PBEsol calculations in VASP supplied the density and effective electron mass of the 10 crystals that contain magnesium in the following table.

| crystal | density (g/cm³) | electron mass (mₑ) |
|---|---|---|
| Mg2AlIn3O8 (R-3m) | 5.42 | 0.27 |
| MgZn2SnO4 (Pm) | 5.24 | 0.40 |
| Mg2HgTe2Se (P3m1) | 5.16 | 0.06 |
| Mg2Zn2SiGeO8 (Imm2) | 4.89 | 0.30 |
| CaMgPb2P4 (I-4) | 4.43 | 0.11 |
| Mg6ScAl2GaO12 (Pm) | 3.42 | 0.35 |
| NaMgHBr2 (P2/m) | 3.33 | 0.36 |
| Mg2BeB2O6 (Pnn2) | 3.14 | 0.48 |
| Mg3CdH5F3 (Amm2) | 3.13 | 0.48 |
| Mg4H5F3 (Imm2) | 2.11 | 0.51 |

The highest density belongs to Mg2AlIn3O8 (5.42 g/cm³) and the lowest to Mg4H5F3 (2.11 g/cm³). Sorting the table by density shows the effective electron mass decreasing for the most part. The tendency fails for MgZn2SnO4 relative to CaMgPb2P4: the density is higher for MgZn2SnO4 (5.24 g/cm³, as against 4.43 g/cm³), whereas the effective electron mass is larger (0.40 mₑ, as against 0.11 mₑ).